**Crystals that contain gold: calculated density of states near the Fermi level and volume per atom**

We calculated the density of states near the Fermi level and volume per atom of 11 crystals that contain gold with PBEsol, using Quantum ESPRESSO 7.5, and the results are collected in the table.

| crystal | structure | DOS within 0.2 eV of the Fermi level (states/eV per atom) | volume per atom (Å³) |
|---|---|---|---|
| LiAuPbN2 | P-4m2 | 0.29 | 14.8 |
| BaMnAu2 | P4/mmm | 0.65 | 21.8 |
| In4Au3Sn2 | P-3m1 | 0.34 | 23.6 |
| MgGaAu2 | P6_3/mmc | 0.22 | 17.8 |
| MgAuPd6 | P4/mmm | 1.04 | 15.0 |
| Zn2Au | antifluorite | 0.35 | 17.8 |
| Li2AuSn | F-43m | 0.25 | 16.7 |
| CuAu3Sn4 | C2/m | 0.32 | 21.4 |
| Au3Sn2Sb4 | P-3m1 | 0.39 | 25.4 |
| V3Au | Pm-3n | 1.76 | 13.9 |
| TlAuO2 | R-3m | 0.32 | 14.2 |

If we set the density of states near the Fermi level against the volume per atom, no clear pattern emerges for these crystals. Of all the crystals listed, V3Au has the highest density of states near the Fermi level (1.76 states/eV per atom) and MgGaAu2 the lowest (0.22 states/eV per atom).